Computed formation energy and net spin moment per atom of crystals that contain titanium

Listed here are 7 crystals that contain titanium together with their formation energy and net spin moment per atom. The calculations used LDA as implemented in VASP 6.6.1. The column of mean atomic mass is taken from the formulas alone.

| crystal | structure | formation energy (eV/atom) | net moment per atom (μB) | mean atomic mass (u) |
|---|---|---|---|---|
| Ti2NbVCr2N6 | P-3m1 | -1.3671 | 0.30 | 35.63 |
| TiNbFe4 | P6_3mc | -0.3735 | 0.15 | 60.69 |
| TiBrCl | P4/nmm | -1.1950 | 0.67 | 54.41 |
| TiClF | P6_3/mmc | -2.1283 | 0.25 | 34.10 |
| HfTi2VO8 | P2 | -3.3509 | 0.08 | 37.76 |
| TiMoTeS3 | P3m1 | -0.9876 | 0.00 | 61.27 |
| TiNiSn | Amm2 | -0.2217 | 0.07 | 75.09 |

The formation energy is highest for TiNiSn and lowest for HfTi2VO8, at -0.2217 eV/atom and -3.3509 eV/atom respectively. On the whole, formation energy follows mean atomic mass: where the mean atomic mass is higher, the formation energy tends to be higher. Compare HfTi2VO8 with Ti2NbVCr2N6. HfTi2VO8 has the higher mean atomic mass, 37.76 u against 35.63 u, and still its formation energy of -3.3509 eV/atom is lower than the -1.3671 eV/atom of Ti2NbVCr2N6.